The following table summarises calculated band gaps for 7 crystals that contain oxygen, obtained with HSE03 in VASP. Before these calculations, the structures were relaxed with a different method, r2SCAN. The mean atomic mass listed in the table is obtained from the formula, not from the calculations.

| crystal | structure | mean atomic mass (u) | band gap (eV) |
|---|---|---|---|
| GaInCu2W4O16 | C2 | 54.29 | 1.4 |
| SnO2 | Pbcn | 50.24 | 2.8 |
| Ca3WO6 | R-3 | 40.01 | 4.4 |
| TiGe2O6 | C2/c | 32.12 | 4.8 |
| KScTi2O6 | Amm2 | 27.58 | 3.6 |
| ScOF | P2_1/c | 26.65 | 6.1 |
| MgH4Cl2O2 | C2/m | 14.58 | 6.7 |

Of the crystals listed, MgH4Cl2O2 has the largest band gap (6.7 eV), while the smallest band gap belongs to GaInCu2W4O16 (1.4 eV). On the whole, the mean atomic mass runs against the band gap, with crystals of larger band gap mostly showing a lower mean atomic mass. A counterexample is provided by Ca3WO6, whose band gap of 4.4 eV is larger than the 3.6 eV of KScTi2O6, while its mean atomic mass of 40.01 u is higher than that of KScTi2O6, which is 27.58 u.